Calculations with r2SCAN, performed in VASP, provide the maximum gap near the Fermi level and maximum atomic spin moment of the 14 point defects in crystals that contain oxygen shown below. The geometries come from an earlier relaxation with PBE.

| crystal | crystal structure | defect | max. gap near the Fermi level (eV) | max. spin moment of an atom (μB) |
|---|---|---|---|---|
| BPO4 | I-4 | Sn-doped, cell of 30 atoms | 4.765 | 0.147 |
| Li3PO4 | Pmn2_1 | Sn-doped, cell of 32 atoms | 4.755 | 0.151 |
| LuYTa2O8 | P2 | Li interstitial, cell of 25 atoms | 4.521 | 0.476 |
| Y2TaNbO8 | C2 | Ba-doped, cell of 24 atoms | 4.106 | 0.152 |
| AlBO3 | R-3c | Sn-doped, cell of 40 atoms | 3.191 | 0.426 |
| TiO2 | Pnnm | 12.5% H, −1.5% biaxial strain in the (100) plane | 2.150 | 0.413 |
| ZnGa2O4 | spinel | 12.5% N | 1.995 | 0.455 |
| AlGaO3 | C2/m | 25% Pb | 1.580 | 0.191 |
| CaCu2O2 | I4_1/amd | 25% N | 1.322 | 0.194 |
| ZrTiPb2O6 | Pmm2 | 16.7% N | 1.254 | 0.540 |
| Ba2CaMoO6 | I4/m | Mo vacancy, cell of 39 atoms | 1.115 | 0.827 |
| GeO2 | P3_121 | Ge vacancy, cell of 26 atoms | 1.072 | 0.848 |
| Cs2O | R-3m | Cs vacancy, cell of 35 atoms | 0.818 | 0.199 |
| CrAuO2 | R-3m | Cr-on-Au antisite, cell of 28 atoms | 0.427 | 3.982 |

Values of the maximum gap near the Fermi level extend from 4.765 eV in the case of Sn-doped BPO4 to 0.427 eV in the case of the Cr-on-Au antisite in CrAuO2. Crystals with a larger maximum gap near the Fermi level generally have a smaller maximum atomic spin moment. Against this tendency, the maximum atomic spin moment of the Li interstitial in LuYTa2O8 is larger than that of AlGaO3 with 25% Pb, 0.476 μB as opposed to 0.191 μB, even though the Li interstitial in LuYTa2O8 has the larger maximum gap near the Fermi level of the two (4.521 eV as opposed to 1.580 eV).